Maximum gap near the Fermi level, change in volume per atom and substitution energy of point defects in crystals that contain silicon

Calculations with PBE in VASP gave the maximum gap near the Fermi level, change in volume per atom and substitution energy of the 12 point defects in crystals that contain silicon listed here.

| crystal | crystal structure | defect | max. gap near the Fermi level (eV) | change in volume (%) | substitution energy (eV) |
|---|---|---|---|---|---|
| Si5GeC6 | P3m1 | N-doped, cell of 48 atoms | 1.3 | -0.228 | 0.2 |
| HfSiSn2O8 | C2/m | Al-doped, cell of 36 atoms | 2.4 | -2.213 | -2.0 |
| SiO2 | P4_2/mnm | Al-doped, cell of 24 atoms | 5.1 | 1.730 | 0.8 |
| Si | diamond | B-doped, cell of 32 atoms | 0.5 | -2.933 | 0.7 |
| SiSn3O8 | Cmmm | Cl-doped, cell of 24 atoms | 0.5 | 9.656 | 3.6 |
| SiGeO4 | Cmmm | N-doped, cell of 24 atoms | 1.8 | 0.964 | 4.3 |
| ZrSi5N8 | I-4 | V-doped, cell of 28 atoms | 1.1 | 0.953 | 1.0 |
| MgSiO3 | R32 | Al-doped, cell of 40 atoms | 4.8 | 1.201 | 1.0 |
| Si3Ge3N8 | Imm2 | Al-doped, cell of 28 atoms | 2.0 | 1.144 | 0.9 |
| Si5SnC6 | Cm | B-doped, cell of 24 atoms | 1.8 | 1.649 | 1.7 |
| Si7Ge3 | C2 | In-doped, cell of 30 atoms | 0.5 | 1.618 | 1.3 |
| TiSiC2 | P6_3mc | N-doped, cell of 32 atoms | 0.9 | -0.546 | -2.2 |

The largest change in volume per atom was calculated for Cl-doped SiSn3O8, at 9.656 %, and the smallest change in volume per atom for B-doped Si, at -2.933 %. The table showed a tendency for crystals of larger change in volume per atom to have a higher substitution energy. Compared with N-doped SiGeO4, Al-doped SiO2 had a larger change in volume per atom, 1.730 % against 0.964 %, but a lower substitution energy, 0.8 eV against 4.3 eV, contrary to the tendency. Defect energies were calculated for neutral defects, with atoms exchanged with the pure elements.